## Survey of density of states near the Fermi level and maximum atomic spin moment across films with (001) faces that contain cobalt

Listed below are 8 films with (001) faces that contain cobalt together with their density of states near the Fermi level and maximum atomic spin moment, each obtained from an LDA calculation in FLEUR MaX-R8.1. Structural relaxation was carried out separately, with PBEsol, before the present calculations were run.

| crystal | crystal structure | film | DOS within 0.2 eV of the Fermi level (states/eV per atom) | max. spin moment of an atom (μB) |
|---|---|---|---|---|
| FeCoSnO3(001) | – | 13 Å, Sn at the surface | 0.64 | 3.5 |
| Fe2CoO3(001) | – | 13 Å, Fe at the surface | 0.85 | 3.5 |
| Fe3Co2(001) | I4/mmm | 7.0 Å | 1.44 | 2.8 |
| Fe3CoNi(001) | – | 13 Å, Co at the surface | 1.33 | 2.3 |
| FeCo2(001) | I4/mmm | 5.3 Å | 1.48 | 2.3 |
| Co2Ni3(001) | Immm | 18.4 Å | 1.28 | 1.8 |
| Co(001) | fcc | 3.5 Å | 1.50 | 1.7 |
| Co5Ni(001) | P2/m | 6.0 Å | 1.45 | 1.7 |

Fe3Co2(001) and Co5Ni(001) have almost the same density of states near the Fermi level (1.44 states/eV per atom and 1.45 states/eV per atom) but a clearly different maximum atomic spin moment (2.8 μB and 1.7 μB). On balance, a higher density of states near the Fermi level goes with a smaller maximum atomic spin moment in this set. Fe3Co2(001) and Co2Ni3(001) illustrate an exception: the density of states near the Fermi level of Fe3Co2(001) (1.44 states/eV per atom) is higher than that of Co2Ni3(001) (1.28 states/eV per atom), but the maximum atomic spin moment of Fe3Co2(001) (2.8 μB) is larger than that of Co2Ni3(001) (1.8 μB).